### Films that contain calcium: electron affinity, surface energy and band gap

The table lists the electron affinity, surface energy and band gap of 12 films that contain calcium, calculated with PBE in Quantum ESPRESSO.

```json
[
  {"crystal": "Ca2As(100)", "crystal structure": "I4/mmm", "film": "4.6 Å", "electron affinity (eV)": 2.3, "surface energy (J/m²)": 0.41, "band gap (eV)": 0.19},
  {"crystal": "CaAl2SiPb(11-20)", "crystal structure": "P3m1", "film": "4.3 Å", "electron affinity (eV)": 3.5, "surface energy (J/m²)": 0.55, "band gap (eV)": 0.74},
  {"crystal": "Ca2HN(11-20)", "crystal structure": "P-3m1", "film": "7.0 Å", "electron affinity (eV)": 1.6, "surface energy (J/m²)": 0.89, "band gap (eV)": 0.78},
  {"crystal": "CaCd2As2(11-20)", "crystal structure": "P-3m1", "film": "4.5 Å", "electron affinity (eV)": 3.7, "surface energy (J/m²)": 0.54, "band gap (eV)": 1.05},
  {"crystal": "SrCaTeS(11-20)", "crystal structure": "R3m", "film": "6.6 Å", "electron affinity (eV)": 2.7, "surface energy (J/m²)": 0.67, "band gap (eV)": 1.30},
  {"crystal": "Ca2TeSe(11-20)", "crystal structure": "R-3m", "film": "8.7 Å", "electron affinity (eV)": 2.6, "surface energy (J/m²)": 0.63, "band gap (eV)": 1.85},
  {"crystal": "Ca4ZnO5(110)", "crystal structure": "I4/m", "film": "21.1 Å", "electron affinity (eV)": 1.3, "surface energy (J/m²)": 1.06, "band gap (eV)": 2.27},
  {"crystal": "SrCaTi2O6(100)", "crystal structure": "I-42m", "film": "10.9 Å", "electron affinity (eV)": 3.6, "surface energy (J/m²)": 0.81, "band gap (eV)": 2.62},
  {"crystal": "Ca2Zn2SeS3(11-20)", "crystal structure": "P3m1", "film": "4.2 Å", "electron affinity (eV)": 2.9, "surface energy (J/m²)": 0.17, "band gap (eV)": 2.67},
  {"crystal": "CaMoO4(001)", "crystal structure": "I4_1/a", "film": "8.7 Å", "electron affinity (eV)": 4.2, "surface energy (J/m²)": 0.38, "band gap (eV)": 3.33},
  {"crystal": "CaTa2O6(100)", "crystal structure": "P4_2/mnm", "film": "4.9 Å", "electron affinity (eV)": 4.3, "surface energy (J/m²)": 0.71, "band gap (eV)": 3.47},
  {"crystal": "CaF2(010)", "crystal structure": "Pnma", "film": "3.6 Å", "electron affinity (eV)": 1.7, "surface energy (J/m²)": 0.22, "band gap (eV)": 7.41}
]
```

The surface energy is highest for Ca4ZnO5(110) and lowest for Ca2Zn2SeS3(11-20), at 1.06 J/m² and 0.17 J/m². Here the electron affinity says little about the surface energy. The 4 crystals that contain oxygen have a mean surface energy of 0.74 J/m², the others one of 0.51 J/m².